Using PET-MAD-S 1.6 in UPET 0.3.1, we calculated the Young's modulus, mean nearest-neighbour distance and bulk modulus of 9 crystals of three elements, and the results are listed below.

```
crystal           Young's modulus (GPa)  mean nearest-neighbour distance (Å)  bulk modulus (GPa)
Zr2TiN3 (P2/m)                      343                                2.214                 225
TaW2N3 (P-6m2)                      326                                2.189                 305
LuB2C2 (P4/mbm)                     251                                1.734                 167
Zr4GeC3 (P-43m)                     107                                2.268                 131
Ge3SnS4 (C2/m)                       76                                2.604                  45
GeSnTe2 (P4/mmm)                     63                                3.095                  41
Y3Ge2F (P-4m2)                       46                                2.618                  68
Sc3GaP4 (Cm)                         42                                2.471                  72
Cu4I3Br (P-43m)                      39                                2.530                  47
```

The table spans mean nearest-neighbour distance values from 1.734 Å for LuB2C2 up to 3.095 Å for GeSnTe2. In most cases, the crystals with a larger mean nearest-neighbour distance show a lower bulk modulus. Counterexample: Zr2TiN3, mean nearest-neighbour distance 2.214 Å, bulk modulus 225 GPa, against LuB2C2, mean nearest-neighbour distance 1.734 Å, bulk modulus 167 GPa. The mean nearest-neighbour distance is larger for Zr2TiN3, the bulk modulus higher.